The table lists the volume per atom and lattice parameter c of 13 crystals of the NiAs type, calculated with PBE in VASP.

| crystal | volume per atom (Å³) | c (Å) |
|---|---|---|
| TaCu | 16.496 | 4.687 |
| NiP | 12.575 | 4.897 |
| TcN | 9.667 | 5.668 |
| AlAs | 18.608 | 5.981 |
| TiP | 15.864 | 5.992 |
| TiSi | 16.982 | 6.505 |
| ScTe | 25.763 | 6.978 |
| LiI | 27.110 | 6.981 |
| LaAs | 30.661 | 7.597 |
| LuTe | 27.698 | 7.718 |
| TmSb | 31.024 | 7.783 |
| BiSb | 33.209 | 7.826 |
| TiAl | 16.767 | 9.252 |

The largest volume per atom in the table belongs to BiSb (33.209 Å³), the smallest to TcN (9.667 Å³). As a tendency, the lattice parameter c grows with the volume per atom across these crystals. The tendency does not hold for LiI and TiAl. With 27.110 Å³ against 16.767 Å³, LiI leads in volume per atom, while its lattice parameter c of 6.981 Å is smaller than the 9.252 Å of TiAl. In volume per atom, TiSi and TiAl are close, at 16.982 Å³ and 16.767 Å³, yet in lattice parameter c they are well apart, at 6.505 Å and 9.252 Å.